Table of elastic constant C12, minimum optical phonon frequency, elastic constant C11 and elastic constant C33 for crystals of space group I4/mmm that contain nickel

Ran 8 crystals of space group I4/mmm that contain nickel in UPET 0.3.1 with PET-OMat-S. The table lists the resulting elastic constant C12, minimum optical phonon frequency, elastic constant C11 and elastic constant C33.

| crystal | C12 (GPa) | min. optical phonon at Γ (cm⁻¹) | C11 (GPa) | C33 (GPa) |
|---|---|---|---|---|
| V3Ni2 | 126 | 110.49 | 318.0 | 302 |
| Fe2Ni3 | 234 | 154.82 | 168.1 | 286 |
| Al2CoNi5 | 61 | 131.60 | 320.4 | 247 |
| Co2NiPt | 149 | 149.50 | 250.8 | 246 |
| Ni2RuSi6 | 110 | 95.39 | 207.0 | 196 |
| NiAuSn | 71 | 55.90 | 132.8 | 178 |
| NiCuSn | 101 | 94.29 | 158.1 | 173 |
| NiAgSn | 100 | 66.50 | 137.4 | 152 |

Elastic constant C33 and elastic constant C11 tend to rise together here. There are exceptions. Fe2Ni3 is an exception with respect to Co2NiPt. Its elastic constant C33 is higher (286 GPa against 246 GPa), but its elastic constant C11 is lower (168.1 GPa against 250.8 GPa). Elastic constant C11 runs from 132.8 GPa for NiAuSn up to 320.4 GPa for Al2CoNi5.